Mean nearest-neighbour distance and effective electron mass of crystals that contain strontium

The values in this table are calculated mean nearest-neighbour distance and effective electron mass for 11 crystals that contain strontium, obtained with rVV10 as implemented in the unnamed plane-wave code.

\begin{tabular}{lrrr}
\hline
crystal & structure & mean nearest-neighbour distance (Å) & electron mass (mₑ) \\
\hline
Sr2ZrHfO6 & Amm2 & 2.196 & 0.592 \\
SrSnBr4 & P4/nmm & 2.984 & 0.520 \\
Sr3PbO4 & I4mm & 2.409 & 0.841 \\
SrSnO2 & Cmc2\_1 & 2.241 & 0.345 \\
SrPb3O4 & Pm & 2.336 & 0.296 \\
Sr2GeSnF8 & P4mm & 2.241 & 0.719 \\
SrSnO2 & P4mm & 2.304 & 0.728 \\
SrPb3O4 & I4mm & 2.376 & 0.455 \\
Sr3PbO4 & Amm2 & 2.532 & 0.597 \\
SrPbO2 & Pmc2\_1 & 2.450 & 0.262 \\
Sr2HfSnO6 & P4/mmm & 2.231 & 0.305 \\
\hline
\end{tabular}

Within this table, the mean nearest-neighbour distance does not follow the effective electron mass in any clear way. The effective electron mass is largest for Sr3PbO4 (I4mm) (0.841 mₑ) and smallest for SrPbO2 (0.262 mₑ).